# Results for scandium vacancies: maximum atomic spin moment, maximum gap near the Fermi level and maximum shift of a host atom

Calculations with r2SCAN in the unnamed plane-wave code yield the maximum atomic spin moment, maximum gap near the Fermi level and maximum shift of a host atom for 10 scandium vacancies. These values make up the table.

```
crystal     crystal structure                                      defect  max. spin moment of an atom (μB)  max. gap near the Fermi level (eV)  max. shift of a host atom (Å)
ScHfTaO6               P4_2nm                Sc vacancy, cell of 35 atoms                             0.540                                 3.2                          0.178
ScAlN2                     Cm  Sc vacancy (site 2 of 3), cell of 35 atoms                             0.462                                 1.2                          0.193
Sc3GaO6                   R-3  Sc vacancy (site 1 of 2), cell of 39 atoms                             0.314                                 4.4                          0.289
Sc3Al2GaN6                 R3                Sc vacancy, cell of 23 atoms                             0.601                                 1.5                          0.161
ScInN2                 Pmn2_1                Sc vacancy, cell of 31 atoms                             0.689                                 0.5                          0.327
Y2Sc4O9                    R3  Sc vacancy (5-fold site), cell of 59 atoms                             0.491                                 2.9                          1.359
Sc3AlGa2N6                 Cm  Sc vacancy (site 1 of 3), cell of 35 atoms                             0.633                                 1.3                          0.250
ScTaO4                   P2/c                Sc vacancy, cell of 23 atoms                             0.797                                 3.3                          0.260
Sc2GaInO6                  R3  Sc vacancy (site 2 of 2), cell of 39 atoms                             0.613                                 2.8                          0.369
Sc2AlGaO6                  Cm  Sc vacancy (6-fold site), cell of 29 atoms                             0.734                                 3.3                          0.412
```

Of all crystals in the table, the Sc vacancy in Y2Sc4O9 has the largest maximum shift of a host atom, at 1.359 Å. The smallest maximum shift of a host atom belongs to the Sc vacancy in Sc3Al2GaN6, at 0.161 Å. Within this set, knowing the maximum gap near the Fermi level of a crystal says little about its maximum shift of a host atom.